### Surface energy, work function and density of states near the Fermi level across a set of films with (11-20) faces that contain carbon

We take 8 films with (11-20) faces that contain carbon and compare their surface energy, work function and density of states near the Fermi level, calculated with r2SCAN using GPAW 26.7.0.

<table>
<tr><th>crystal</th><th>crystal structure</th><th>film</th><th>surface energy (J/m²)</th><th>work function (eV)</th><th>DOS within 0.2 eV of the Fermi level (states/eV per atom)</th></tr>
<tr><td>Hf2TiCN2(11-20)</td><td>P3m1</td><td>9.5 Å</td><td>3.22</td><td>3.23</td><td>0.35</td></tr>
<tr><td>Si2GeSnC2(11-20)</td><td>P3m1</td><td>5.2 Å</td><td>1.04</td><td>4.78</td><td>0.29</td></tr>
<tr><td>Y2C(11-20)</td><td>R-3m</td><td>8.9 Å</td><td>1.43</td><td>2.80</td><td>0.96</td></tr>
<tr><td>Si3C(11-20)</td><td>P3m1</td><td>5.1 Å</td><td>1.05</td><td>5.32</td><td>0.44</td></tr>
<tr><td>TiMoC2(11-20)</td><td>R-3m</td><td>4.5 Å</td><td>3.17</td><td>4.17</td><td>0.37</td></tr>
<tr><td>TaSiC2(11-20)</td><td>R3m</td><td>8.0 Å</td><td>1.97</td><td>4.16</td><td>0.22</td></tr>
<tr><td>TiCrC2(11-20)</td><td>R-3m</td><td>7.3 Å</td><td>2.96</td><td>4.37</td><td>0.55</td></tr>
<tr><td>WSiC2(11-20)</td><td>R3m</td><td>4.6 Å</td><td>2.04</td><td>4.62</td><td>0.43</td></tr>
</table>

Sorting by work function does not put the density of states near the Fermi level in any recognisable order. The mean density of states near the Fermi level is 0.34 states/eV per atom for the 4 crystals that contain silicon and 0.56 states/eV per atom for all the others.